Calculated distance to the site's neighbours, gap between filled and empty levels and change in volume per atom of germanium-doped crystals that contain oxygen

For 10 germanium-doped crystals that contain oxygen, the distance to the site's neighbours, gap between filled and empty levels and change in volume per atom were calculated with r2SCAN. The calculations were run in the unnamed plane-wave code, and the results are collected in the table.

| crystal | crystal structure | defect | mean distance to neighbours (Å) | gap between filled and empty levels (eV) | change in volume (%) |
|---|---|---|---|---|---|
| SiO2 | Ibam | Ge-doped, cell of 54 atoms | 1.7201 | 6.18 | 0.83 |
| Ba3SiO5 | I4/mcm | Ge-doped, cell of 72 atoms | 1.7558 | 3.99 | 0.49 |
| TiSiN2O | Cc | Ge-doped, cell of 30 atoms | 1.8083 | 2.86 | 1.46 |
| TiO2 | I4_1/amd | Ge-doped, cell of 54 atoms | 1.8968 | 2.61 | −0.40 |
| YAl3B4O12 | R32 | Ge-doped, cell of 40 atoms | 1.7356 | 1.57 | 2.74 |
| ScGaIn2O6 | R3 | Ge-doped, cell of 40 atoms | 1.9496 | 0.00 | 0.75 |
| GaAgO2 | Pna2_1 | Ge-doped, cell of 32 atoms | 1.7649 | 0.00 | 0.64 |
| Bi2SeO2 | I4/mmm | Ge-doped, cell of 25 atoms | 2.7477 | 0.00 | 7.92 |
| GaBiTeO6 | P312 | Ge-doped, cell of 54 atoms | 1.9046 | 0.00 | 0.72 |
| ScGa2InO6 | R3 | Ge-doped, cell of 40 atoms | 1.9919 | 0.00 | −0.18 |

For Ge-doped SiO2 and Ge-doped YAl3B4O12, almost equal values of distance to the site's neighbours are found, 1.7201 Å and 1.7356 Å, while the gap between filled and empty levels differs clearly: 6.18 eV against 1.57 eV. Distance to the site's neighbours and gap between filled and empty levels tend to run in opposite directions: where the distance to the site's neighbours is larger, the gap between filled and empty levels is mostly smaller. An exception is found for Ge-doped TiSiN2O and Ge-doped YAl3B4O12: the distance to the site's neighbours of Ge-doped TiSiN2O is larger (1.8083 Å against 1.7356 Å), yet its gap between filled and empty levels is larger (2.86 eV against 1.57 eV).